Here we give the maximum shift of a host atom, defect formation energy, gap between filled and empty levels and outward shift of the neighbours for 8 point defects in crystals that contain aluminium. These are calculated values, obtained with PBE in VASP 6.6.1.

| crystal | crystal structure | defect | max. shift of a host atom (Å) | defect formation energy (eV) | gap between filled and empty levels (eV) | mean outward shift of neighbours (Å) |
|---|---|---|---|---|---|---|
| AlGaO3 | Cm | Al-on-Ga antisite (6-fold site), cell of 30 atoms | 0.084 | −3.009 | 3.061 | −0.063 |
| AlGa2InO6 | R3 | In-on-Ga antisite (site 2 of 2), cell of 40 atoms | 0.137 | 1.191 | 2.416 | 0.109 |
| AlBN2 | Cm | B-on-Al antisite (4-fold site), cell of 32 atoms | 0.301 | 1.254 | 2.267 | −0.241 |
| Al4SbAs2P | Pm | As-on-P antisite, cell of 32 atoms | 0.072 | 0.153 | 0.761 | 0.070 |
| Al2Ru | I4/mmm | Al-on-Ru antisite, cell of 27 atoms | 0.053 | 0.609 | 0.000 | 0.025 |
| AlIn4As5 | R3m | As-on-In antisite (site 3 of 4), cell of 30 atoms | 0.036 | 1.524 | 0.000 | −0.029 |
| YScAlN3 | P3m1 | N vacancy (next to 3 Sc and 3 Y), cell of 23 atoms | 0.065 | 3.832 | 0.000 | 0.049 |
| Al2Ga2InSb5 | R3m | Ga-on-Al antisite (site 2 of 2), cell of 30 atoms | 0.003 | 0.018 | 0.000 | −0.003 |

For the other crystals the mean gap between filled and empty levels is 0.606 eV, whereas the 3 crystals that contain gallium average 1.826 eV. In this set, a larger maximum shift of a host atom generally comes with a larger gap between filled and empty levels, although the relation is not strict. Compare the B-on-Al antisite in AlBN2 and the Al-on-Ga antisite in AlGaO3. The maximum shift of a host atom of the B-on-Al antisite in AlBN2 (0.301 Å) is larger than that of the Al-on-Ga antisite in AlGaO3 (0.084 Å), but the gap between filled and empty levels of the B-on-Al antisite in AlBN2 (2.267 eV) is smaller than that of the Al-on-Ga antisite in AlGaO3 (3.061 eV). Each defect is neutral, and its energy is for atoms exchanged with the pure elements.